Summary of formation energy, density and mean nearest-neighbour distance across crystals that contain nitrogen

I've put the formation energy, density and mean nearest-neighbour distance of 14 crystals that contain nitrogen into the table below. The figures come from SevenNet-l3i5+D3(BJ) calculations run in SevenNet. Just to be clear, the mean atomic masses are not computed results but are simply derived from the formulae.

```
crystal              formation energy (eV/atom)  density (g/cm³)  mean atomic mass (u)  mean nearest-neighbour distance (Å)
GeSn2N4 (Pm)                               0.09             5.74                  52.3                                1.949
SiGe2Sn3N8 (Pm)                           -0.11             5.40                  45.8                                1.875
CuH12C4N20F2 (P4nc)                       -0.19             2.07                  11.3                                1.212
Ge2SiN4 (Pm)                              -0.52             4.62                  32.8                                1.787
InAlN2 (P3m1)                             -0.65             5.42                  42.5                                1.960
Si2GeN4 (Pm)                              -0.88             3.96                  26.4                                1.750
AlGa2N3 (Cmc2_1)                          -0.92             5.19                  34.7                                1.909
Al4Ga3InN8 (P1)                           -0.97             4.95                  34.0                                1.915
LiNO3 (R-3c)                              -1.05             2.37                  13.8                                1.442
Sc2InN3 (P3m1)                            -1.15             4.62                  41.1                                2.113
NbNO (I4_1md)                             -1.58             5.08                  41.0                                1.973
GdY2N3 (P-3m1)                            -1.83             7.08                  62.8                                2.449
Hf3Ti3N4O6 (Cm)                           -2.59             6.79                  51.9                                1.977
La2Lu2N3F3 (Pm)                           -2.64             7.77                  72.7                                2.292
```

- The formation energy ranges from -2.64 eV/atom for La2Lu2N3F3 up to 0.09 eV/atom for GeSn2N4.
- On the whole, crystals with a higher formation energy have a smaller mean nearest-neighbour distance, though not without exceptions.
- GeSn2N4 goes against this: its formation energy is higher than that of LiNO3 (0.09 eV/atom against -1.05 eV/atom), yet its mean nearest-neighbour distance is larger (1.949 Å against 1.442 Å).